## The band gaps of crystals with the wurtzite structure

Calculations with LDA in Elk yield the band gaps for 11 crystals with the wurtzite structure. These values make up the table. A separate relaxation with PBE supplied the crystal structures. The mean atomic mass is not a result of the calculations. It follows directly from the formula.

| crystal | band gap (eV) | mean atomic mass (u) |
|---|---|---|
| ZnO | 0.67 | 40.7 |
| WC | 0.00 | 97.9 |
| InN | 0.00 | 64.4 |
| MgO | 3.31 | 20.2 |
| AlP | 1.82 | 29.0 |
| ZnSe | 0.93 | 72.2 |
| GaN | 1.72 | 41.9 |
| GaP | 1.11 | 50.3 |
| CuCl | 0.42 | 49.5 |
| CdSe | 0.27 | 95.7 |
| WP | 0.00 | 107.4 |

As a rule, a larger band gap goes with a lower mean atomic mass, though the rule need not hold for every pair. The tendency does not hold for ZnSe and CuCl. Although the band gap is larger for ZnSe, at 0.93 eV compared with 0.42 eV, its mean atomic mass of 72.2 u is higher than the 49.5 u of CuCl.